Calculated maximum atomic spin moment, density of states near the Fermi level and degree of spin polarisation near the Fermi level of crystals that contain vanadium

The table lists the maximum atomic spin moment, density of states near the Fermi level and degree of spin polarisation near the Fermi level of 17 crystals that contain vanadium, calculated with WC in GPAW 26.7.0. Prior to these calculations, the structures were relaxed with PBEsol. No calculation is involved in the mean atomic mass, which is determined by the formula.

```
crystal           mean atomic mass (u)  max. spin moment of an atom (μB)  DOS within 0.2 eV of the Fermi level (states/eV per atom)  degree of spin polarisation (%)
VMnSi2 (P2_1)                    40.51                               0.6                                                        0.8                              2.3
TaVN2 (P4/mmm)                   64.98                               0.7                                                        0.7                             24.1
VNiPd (P4/nmm)                   72.02                               0.7                                                        1.0                             26.9
VAuSeO (Pmm2)                    85.72                               0.7                                                        0.6                             31.6
LaVGe4 (F222)                    80.06                               0.8                                                        0.7                             13.4
Mg4VN4 (P-43m)                   22.69                               1.0                                                        0.3                             99.5
VO2 (P4_2/mnm)                   27.65                               1.0                                                        0.5                             85.7
V2SeO2 (I4_1md)                  42.57                               1.1                                                        0.8                             35.2
HfVSe4 (Cmmm)                    90.89                               1.3                                                        0.6                             82.0
VPb2SbO6 (Amm2)                  68.31                               1.3                                                        0.3                             83.4
V3Mn3Sn2 (Amm2)                  69.38                               1.4                                                        0.9                             25.0
V3Mn3Sn2 (P-6m2)                 69.38                               1.5                                                        0.9                             14.9
VZn2Ge2 (Imm2)                   65.39                               1.5                                                        0.8                             15.9
VAgSeO (Pmm2)                    63.45                               1.7                                                        0.5                             59.4
V3Te2Se (P-6m2)                  81.17                               1.8                                                        0.9                             51.4
MgVPBr (Pmm2)                    46.53                               2.3                                                        0.7                             92.0
VMnSbAs (P3m1)                   75.64                               2.6                                                        0.8                             11.5
```

No consistent relation between the degree of spin polarisation near the Fermi level and the maximum atomic spin moment is apparent here. The largest maximum atomic spin moment in the table belongs to VMnSbAs, at 2.6 μB. The smallest maximum atomic spin moment belongs to VMnSi2, at 0.6 μB.